The table lists the volume per atom, formation energy and density of 14 crystals that contain arsenic, calculated with MACE-MPA-0 in MACE 0.3.16. Mean atomic masses are taken from the chemical formulas, not from the calculations. Not every crystal here is known to be makeable. Some exist only on paper, and calculations of this kind do not settle the question.

| crystal | volume per atom (Å³) | formation energy (eV/atom) | density (g/cm³) | mean atomic mass (u) |
|---|---|---|---|---|
| AlGaBiAs (I2_12_12_1) | 28.05 | -0.142 | 5.6 | 95 |
| In2SbAs (Pmn2_1) | 32.82 | -0.169 | 5.4 | 107 |
| Ga4As2PN (R3m) | 19.99 | -0.213 | 4.9 | 59 |
| Ga3SbAs2 (I-4m2) | 25.68 | -0.265 | 5.2 | 80 |
| AlIn3As2P2 (Cmm2) | 26.37 | -0.311 | 4.6 | 73 |
| Ga8As7P (Cm) | 23.26 | -0.361 | 5.0 | 70 |
| AlGa5As6 (C222) | 23.59 | -0.375 | 4.8 | 69 |
| Al4Ga2InAs6P (Cm) | 23.85 | -0.415 | 4.2 | 60 |
| ScBAs2 (Cm) | 17.46 | -0.416 | 4.9 | 51 |
| Na4PdPtAs4 (C2/m) | 22.81 | -0.440 | 5.0 | 69 |
| Al2AsP (Cc) | 21.94 | -0.558 | 3.0 | 40 |
| EuCd2As2 (P-3m1) | 25.52 | -0.637 | 6.9 | 105 |
| ZrIrAs (half-Heusler) | 19.25 | -0.873 | 10.3 | 119 |
| TiAs (NiAs type) | 18.08 | -0.926 | 5.6 | 61 |

The volume per atom ranges from 17.46 Å³ for ScBAs2 to 32.82 Å³ for In2SbAs. As a rule, the volume per atom rises as the formation energy rises, although individual crystals deviate. Ga4As2PN is an exception to this: its formation energy is higher than that of EuCd2As2 (-0.213 eV/atom against -0.637 eV/atom), yet its volume per atom is smaller (19.99 Å³ against 25.52 Å³). Splitting the table, the 3 crystals that contain indium give a mean volume per atom of 27.68 Å³ and the others a mean of 22.33 Å³.